Calculated change in volume per atom, maximum gap near the Fermi level and distance to the site's neighbours of phosphorus-doped crystals

Here are 18 phosphorus-doped crystals with their change in volume per atom, maximum gap near the Fermi level and distance to the site's neighbours. Every value was computed with rev-vdW-DF2, and the runs were done in VASP.

| crystal | crystal structure | defect | change in volume (%) | max. gap near the Fermi level (eV) | mean distance to neighbours (Å) |
|---|---|---|---|---|---|
| AlClO | Pmmn | P-doped, cell of 24 atoms | 5.5 | 3.046 | 2.403 |
| GeS | Pnma | P-doped, cell of 32 atoms | -1.1 | 0.912 | 2.441 |
| W2Se3S | P3m1 | P-doped, cell of 24 atoms | -1.3 | 0.711 | 2.435 |
| WSeS | P-6m2 | P-doped, cell of 24 atoms | -0.8 | 0.669 | 2.438 |
| Ge2Bi2Te5 | P-3m1 | P-doped, cell of 36 atoms | -2.2 | 0.592 | 2.860 |
| HfS2 | CdI2 type | P-doped, cell of 27 atoms | -1.5 | 0.577 | 2.564 |
| WMoS4 | Pmma | P-doped, cell of 24 atoms | -0.9 | 0.525 | 2.424 |
| PtSn2S6 | C2/m | P-doped, cell of 27 atoms | -3.0 | 0.498 | 2.519 |
| WMoSe4 | P-6m2 | P-doped, cell of 24 atoms | -1.3 | 0.489 | 2.417 |
| W2Mo2Te3Se5 | P3m1 | P-doped, cell of 36 atoms | -1.1 | 0.422 | 2.432 |
| WTeSe | P-6m2 | P-doped, cell of 24 atoms | -1.3 | 0.390 | 2.440 |
| GeBi2Sb2Te7 | P-3m1 | P-doped, cell of 36 atoms | -2.0 | 0.378 | 2.820 |
| W3MoSe4S4 | Pm | P-doped, cell of 24 atoms | -0.6 | 0.343 | 2.422 |
| C | R-3m | P-doped, −0.75% biaxial strain in the (0001) plane, cell of 32 atoms | 8.9 | 0.315 | 1.698 |
| W2TeS3 | P3m1 | P-doped, cell of 24 atoms | -0.8 | 0.291 | 2.448 |
| BiSbTeSe2 | Cm | P-doped, cell of 30 atoms | -1.7 | 0.289 | 2.730 |
| Sn2SeS3 | P3m1 | P-doped, cell of 24 atoms | -2.4 | 0.230 | 2.598 |
| SnBiSbTe4 | R3m | P-doped, cell of 28 atoms | -2.9 | 0.219 | 2.976 |

- On the whole, the change in volume per atom and the distance to the site's neighbours run against each other: where the change in volume per atom is larger, the distance to the site's neighbours tends to be smaller.
- Compare P-doped W2TeS3 with P-doped WMoSe4: the change in volume per atom is larger for P-doped W2TeS3 (-0.8 % against -1.3 %), while the distance to the site's neighbours is larger (2.448 Å against 2.417 Å).
- Among these crystals, P-doped SnBiSbTe4 has the largest distance to the site's neighbours, at 2.976 Å, while P-doped C has the smallest distance to the site's neighbours, at 1.698 Å.